The table below lists the calculated volume per atom and minimum optical phonon frequency of 15 crystals that contain phosphorus. All values were obtained with PET-OMAD-S in UPET 0.3.1.

```
crystal       structure  volume per atom (Å³)  min. optical phonon at Γ (cm⁻¹)
SrHfMo2P6          Pma2                 17.20                           −174.7
GeSn2P4          P2_1/m                 26.31                           −105.9
Na4TiP2O9          Cmme                 13.05                           −105.0
Zn6As3P            R-3m                 19.37                            −68.7
Ag6SbPS6             R3                 20.73                             19.4
Sc4Cu2AsPSe4       C222                 24.41                             23.6
Ga3In5Sb5P3          Pm                 28.63                             23.6
Ga7SbAs5P           R3m                 23.09                             31.4
NaCdP            P6_3mc                 25.02                             35.0
SrGa2P2        P6_3/mmc                 21.85                             50.5
GaIn2AsP2          Imm2                 24.43                             57.1
Al3Ga3P5N          Pmm2                 18.57                             65.6
B5SbP6               Cm                 13.89                             71.8
Al2InAsP2            Cm                 22.75                             72.6
TaNb2P3              Cc                 15.53                            114.6
```

No clear connection between the volume per atom and the minimum optical phonon frequency can be seen in these data. Averaged over the 3 crystals that contain indium, the volume per atom is 25.27 Å³. For the remaining crystals the average is 19.92 Å³.

In the table of phonon frequencies, a negative value stands for an imaginary frequency. Where one appears, the structure is not stable in this form.